**Computed values of surface energy and mean nearest-neighbour distance across films that contain aluminium**

Calculations with PET-OMat-S+D3(BJ) in UPET were carried out for 7 films that contain aluminium. The table gives the resulting surface energy and mean nearest-neighbour distance.

```
crystal	crystal structure	film	surface energy (J/m²)	mean nearest-neighbour distance (Å)
AlInSe3(10-10)	R32	7.8 Å	0.320	2.46
AlInAsP(11-20)	R3m	4.0 Å	0.671	2.40
Al4As3P(010)	Cm	4.0 Å	0.821	2.36
Al6SbAs5(10-10)	P31m	12.2 Å	0.857	2.46
AlGa3As2P2(010)	Cm	7.9 Å	0.936	2.37
Al2O3(0001)	R-3c	10.9 Å	2.042	1.81
ScAlN2(10-10)	R-3m	5.2 Å	3.207	1.94
```

As a rule, the crystals whose surface energy is higher are those whose mean nearest-neighbour distance is smaller. The tendency is not without exceptions. One departure from the trend concerns Al6SbAs5(10-10) and AlInAsP(11-20). With a surface energy of 0.857 J/m², Al6SbAs5(10-10) lies above AlInAsP(11-20) at 0.671 J/m², but its mean nearest-neighbour distance, 2.46 Å, is larger than that of AlInAsP(11-20), 2.40 Å. The highest surface energy in the table belongs to ScAlN2(10-10) (3.207 J/m²), the lowest to AlInSe3(10-10) (0.320 J/m²).